# Point defects in crystals that contain tantalum, distance to the site's neighbours and change in volume per atom

The table gives distance to the site's neighbours and change in volume per atom for 12 point defects in crystals that contain tantalum, calculated with PET-OMat-S in UPET.

```
crystal	crystal structure	defect	mean distance to neighbours (Å)	change in volume (%)
TaRe	Cmmm	Mo-doped, cell of 32 atoms	2.778	0.154
ScTaO4	Pc	6.25% N	2.195	-0.103
Ta2AsP	Imm2	25% Hf	2.626	3.047
LaTaN2O	Fmmm	Si-doped, cell of 30 atoms	2.387	4.529
TaNb2P3	P-6m2	Hf-doped, cell of 24 atoms	2.601	0.893
Ta3Nb2C5	C2/m	16.7% W	2.219	-0.689
Ta3NbO10	Cm	10% N	1.949	1.011
Ta3Nb3C2N4	Pm	8.33% O	2.194	0.017
Ta2O5	Cmmm	12.5% W	2.003	0.307
TaNbAsP	Cm	16.7% Zr, −0.75% biaxial strain in the (010) plane	2.634	0.739
TaCrMoC3	P3m1	B-doped, +1% biaxial strain in the (0001) plane, cell of 24 atoms	2.203	-0.144
TaCo3	Cu3Au type	Cu-doped, cell of 32 atoms	2.594	0.494
```

Across these crystals, change in volume per atom and distance to the site's neighbours appear unrelated.